The table below lists the ionisation energy, minimum direct gap and electron affinity of 17 films that contain aluminium, calculated with LDA in CP2K 2026.2. The atomic positions and cell shapes had already been relaxed with PBEsol, not with the method used for these calculations.

```
crystal,crystal structure,film,ionisation energy (eV),minimum direct gap (eV),electron affinity (eV)
KAlTe2(101),I4/mcm,5.3 Å,4.69,2.3,2.574
AlGaAsN(11-20),P3m1,5.3 Å,5.12,1.1,4.325
YAlO3(11-20),R-3c,5.3 Å,6.70,4.0,2.736
Al2In2As3P(010),Cm,8.2 Å,5.31,1.4,4.166
AlB3As2P2(010),Cm,6.8 Å,5.31,0.7,4.921
AlGa2SbAs2(100),Pmn2_1,8.2 Å,5.02,1.0,4.168
InAlN2(100),Pmn2_1,4.9 Å,5.49,0.7,4.762
Al2Ga2P2NCl3(100),–,"10 Å, N at the surface",6.64,2.0,4.630
AlAs(10-10),wurtzite,10.4 Å,5.43,1.7,3.890
ScAlN2(11-20),P3m1,6.7 Å,4.67,2.3,2.362
AlGa2AsP2(010),Cm,7.8 Å,5.45,1.3,4.353
AlGa2As3(11-20),P3m1,8.0 Å,5.15,1.4,4.160
ScAlCu2O4(010),C2/m,4.5 Å,4.71,1.8,2.931
Al5InAs3P3(010),Cm,17.9 Å,5.37,1.5,4.471
Al3In2As5(100),Imm2,4.1 Å,5.52,1.7,3.774
AlAgO2(11-20),R-3m,4.3 Å,5.56,1.4,4.109
AlIn2Sb2As(11-20),P3m1,6.6 Å,4.99,0.4,4.762
```

The highest ionisation energy in the table, 6.70 eV, is found for YAlO3(11-20). At the other end, ScAlN2(11-20) has the lowest ionisation energy, 4.67 eV. No clear relation between electron affinity and ionisation energy shows up in this table.